## Crystals that contain phosphorus: formation energy and minimum optical phonon frequency

The table lists the formation energy and minimum optical phonon frequency of 9 crystals that contain phosphorus, calculated with r2SCAN+D4 in the unnamed plane-wave code.

```
crystal    structure  formation energy (eV/atom)  min. optical phonon at Γ (cm⁻¹)
GaIn2Sb2P       P3m1                       -0.22                               37
In3AsP2        I-4m2                       -0.37                               57
In2AsP           R3m                       -0.37                               48
In2AsP         I-42d                       -0.37                               59
Ga2AsP           R3m                       -0.48                               73
Zn2GaPN4         I-4                       -0.66                              176
Al2AsP           R3m                       -0.67                               96
Al4AsP3         Amm2                       -0.70                               92
RbPF6            R-3                       -3.05                               69
```

At -0.22 eV/atom, the formation energy of GaIn2Sb2P is the highest. At -3.05 eV/atom, that of RbPF6 is the lowest. Crystals with a higher formation energy mostly have a lower minimum optical phonon frequency.

The tendency does not hold for Zn2GaPN4 against RbPF6. With a formation energy of -0.66 eV/atom against -3.05 eV/atom, Zn2GaPN4 still has a minimum optical phonon frequency of 176 cm⁻¹, which is higher than the 69 cm⁻¹ of RbPF6. The formation energy grows at every step along Al2AsP -0.67 eV/atom, Ga2AsP -0.48 eV/atom, In2AsP (R3m) -0.37 eV/atom, where one element moves down its group. The formation energy of Zn2GaPN4, -0.66 eV/atom, is close to that of Al2AsP, -0.67 eV/atom. The minimum optical phonon frequency is not: 176 cm⁻¹ for Zn2GaPN4, 96 cm⁻¹ for Al2AsP. For the 6 crystals that contain arsenic, the mean formation energy is -0.49 eV/atom. For the rest it is -1.31 eV/atom.